### Computed lattice parameter c and volume per atom for crystals of space group I4/m

Below are lattice parameter c and volume per atom for 9 crystals of space group I4/m. All numbers come from our own r2SCAN+SOC calculations in the unnamed code.

\begin{tabular}{lrr}
\hline
crystal & c (Å) & volume per atom (Å³) \\
\hline
Ta4NbC4 & 4.4729 & 12.144 \\
HfTi4N4 & 4.2209 & 10.948 \\
TaAg4 & 4.1798 & 17.099 \\
ZrO2 & 4.0011 & 14.416 \\
HfO2 & 3.9853 & 14.184 \\
TaPt4 & 3.9265 & 15.549 \\
Zr5Se4 & 3.6621 & 22.227 \\
Hf5Se4 & 3.5132 & 21.146 \\
Ta4W & 3.2549 & 17.588 \\
\hline
\end{tabular}

We see a general tendency for a larger lattice parameter c to go with a smaller volume per atom. Compare TaAg4 with HfO2: the lattice parameter c of TaAg4 is larger (4.1798 Å against 3.9853 Å), and still its volume per atom is larger, at 17.099 Å³ against 14.184 Å³. For the volume per atom, Zr5Se4 leads the table with 22.227 Å³, and HfTi4N4 comes last with 10.948 Å³.